## Sulfur-doped crystals and their maximum gap near the Fermi level and substitution energy

I ran 13 sulfur-doped crystals through VASP at the PBEsol level. The table gives their maximum gap near the Fermi level and substitution energy.

```
crystal     crystal structure                                                               defect  max. gap near the Fermi level (eV)  substitution energy (eV)
Mg2GaCuSe4              I-42m                                            S-doped, cell of 40 atoms                               0.983                    −0.328
GaIn2P3                 I-4m2                                            S-doped, cell of 30 atoms                               0.679                     0.124
Ga2AsP                    R3m                                            S-doped, cell of 32 atoms                               0.568                     0.205
Y2ScInN4                 P4mm                                            S-doped, cell of 32 atoms                               0.383                     0.487
AuBr                        –                                     S-doped, sheet, cell of 36 atoms                               1.798                     0.983
SiGe                    I-4m2   S-doped, −0.8% biaxial strain in the (001) plane, cell of 30 atoms                               0.294                     1.115
Sc2GaIn2N5                R3m                                            S-doped, cell of 40 atoms                               0.797                     1.593
Cs2TiCl6                Fm-3m                                            S-doped, cell of 36 atoms                               1.391                     2.923
NaCl                     Immm  S-doped, +0.75% biaxial strain in the (110) plane, cell of 32 atoms                               3.604                     3.525
RbK2Cl3                I4/mmm                                            S-doped, cell of 30 atoms                               3.798                     3.572
NbGaO4                   C2/m                                            S-doped, cell of 36 atoms                               2.537                     4.100
B3PC6N2                    P1                                            S-doped, cell of 48 atoms                               1.406                     4.370
YGaO3                    Pnma                                            S-doped, cell of 40 atoms                               3.318                     4.449
```

Substitution energy and maximum gap near the Fermi level tend to go together. Where the substitution energy is higher, the maximum gap near the Fermi level is usually larger too. S-doped Mg2GaCuSe4 and S-doped SiGe are a counterexample. With 1.115 eV against −0.328 eV, S-doped SiGe has the higher substitution energy. But its maximum gap near the Fermi level is smaller: 0.294 eV, against 0.983 eV for S-doped Mg2GaCuSe4. S-doped B3PC6N2 does not follow the tendency either, compared with S-doped NaCl. Its substitution energy is higher, at 4.370 eV against 3.525 eV. Its maximum gap near the Fermi level is smaller, though, at 1.406 eV against 3.604 eV. For S-doped YGaO3 the substitution energy is 4.449 eV, for S-doped B3PC6N2 it is 4.370 eV, so nearly the same. The maximum gap near the Fermi level is 3.318 eV for S-doped YGaO3 but 1.406 eV for S-doped B3PC6N2.